### Calculated mean nearest-neighbour distance, minimum direct gap and ionisation energy of films with (11-20) faces

The table below lists the mean nearest-neighbour distance, minimum direct gap and ionisation energy of 8 films with (11-20) faces, which we calculate with PBE in SIESTA.

\begin{tabular}{lrrrrr}
\hline
crystal & crystal structure & film & mean nearest-neighbour distance (Å) & minimum direct gap (eV) & ionisation energy (eV) \\
\hline
Bi(11-20) & R-3m & 6.9 Å & 2.976 & 0.5 & 4.302 \\
CaMg2BiAs(11-20) & – & 10 Å, As at the surface & 2.807 & 0.7 & 3.631 \\
Mg3Bi2(11-20) & P-3m1 & 4.7 Å & 2.943 & 1.2 & 4.342 \\
Y2ScBiN4(11-20) & – & 8 Å, Bi at the surface & 2.206 & 1.4 & 3.001 \\
In3SbP2(11-20) & P3m1 & 4.4 Å & 2.596 & 1.8 & 5.111 \\
Pb2SeS(11-20) & R-3m & 4.3 Å & 2.795 & 1.9 & 4.652 \\
LaCuO2(11-20) & R-3m & 5.7 Å & 1.948 & 2.0 & 3.167 \\
CdZnS2(11-20) & R3m & 7.9 Å & 2.382 & 2.2 & 5.990 \\
\hline
\end{tabular}

Crystals with a larger mean nearest-neighbour distance mostly have a smaller minimum direct gap. Compare Pb2SeS(11-20) with Y2ScBiN4(11-20): Pb2SeS(11-20) has the larger mean nearest-neighbour distance, 2.795 Å against 2.206 Å, while its minimum direct gap of 1.9 eV is larger than the 1.4 eV of Y2ScBiN4(11-20). For minimum direct gap, the values run between 0.5 eV for Bi(11-20) and 2.2 eV for CdZnS2(11-20). Bi(11-20) and Mg3Bi2(11-20) show that a similar mean nearest-neighbour distance (2.976 Å and 2.943 Å) can go with clearly different minimum direct gaps (0.5 eV and 1.2 eV).